For this numerical experiment the effective electron mass and minimum direct gap of 12 crystals of four elements were calculated with PBE, using CP2K, and the results are collected in the following table. The mean atomic mass listed for each crystal follows from its formula alone and does not come from the calculations.

```
crystal      structure  electron mass (mₑ)  minimum direct gap (eV)  mean atomic mass (u)
Ba4Cu2Se3O3         Cm               0.598                     0.51                  80.1
Tl6SbPO6            Cm               1.014                     0.90                 105.4
YScAlN3           C2/m               0.288                     1.26                  33.8
MgCdC2S6           R-3               0.494                     1.39                  35.3
LaSc2BiO6         P3m1               0.597                     1.97                  53.4
Ba2TaBiO6         Pmm2               1.167                     2.21                  76.1
CaTi2PbO6         Imm2               1.096                     2.22                  43.9
ScZnGaO4           R3m               0.328                     2.26                  34.9
SiGe2SnO8           P3               0.520                     2.75                  35.0
Sr3GaPO7        P6_3mc               0.444                     2.95                  39.6
Al5InWO12           P1               2.962                     3.06                  32.9
LuYH6O6            P-6               0.479                     3.92                  26.1
```

- Crystals with a larger minimum direct gap tend to have a lower mean atomic mass, although the trend is not strict.
- An exception to the trend appears when CaTi2PbO6 is compared with YScAlN3. The minimum direct gap of CaTi2PbO6, 2.22 eV, is larger than that of YScAlN3, 1.26 eV, and still its mean atomic mass is higher, 43.9 u against 33.8 u.
- The same kind of deviation also occurs for Ba2TaBiO6 relative to MgCdC2S6, where a larger minimum direct gap (2.21 eV versus 1.39 eV) is accompanied by a mean atomic mass that is higher (76.1 u versus 35.3 u).
- The minimum direct gap of LuYH6O6, 3.92 eV, is the largest in the set, whereas that of Ba4Cu2Se3O3, 0.51 eV, is the smallest.